r2SCAN calculations in VASP 6.6.1 give the lattice parameter b and volume per atom of the 11 crystals of space group Pna2_1 that contain nitrogen listed here.

```
crystal	b (Å)	volume per atom (Å³)
ScInN2	7.09	15.0
ScAlN2	6.76	12.2
GaInN2	6.75	13.4
ZnSnN2	6.74	13.5
InAlN2	6.65	12.7
MgGeN2	6.60	11.7
MnSiN2	6.45	10.7
MgSiN2	6.45	10.6
ZnGeN2	6.43	11.4
ZnSiN2	6.26	10.3
BeSiN2	5.75	8.4
```

The largest volume per atom in the table belongs to ScInN2, 15.0 Å³, the smallest to BeSiN2, 8.4 Å³. Crystals with a larger volume per atom mostly have a larger lattice parameter b as well. Exceptions exist. For ZnSnN2, the volume per atom is 13.5 Å³ and the lattice parameter b 6.74 Å, for ScAlN2 they are 12.2 Å³ and 6.76 Å, so the volume per atom of ZnSnN2 is larger while its lattice parameter b is smaller. The 4 crystals that contain silicon have a mean volume per atom of 10.0 Å³, the others one of 12.8 Å³. In the series ZnSiN2 10.3 Å³, ZnGeN2 11.4 Å³, ZnSnN2 13.5 Å³, one element moves down its group and the volume per atom rises at each step.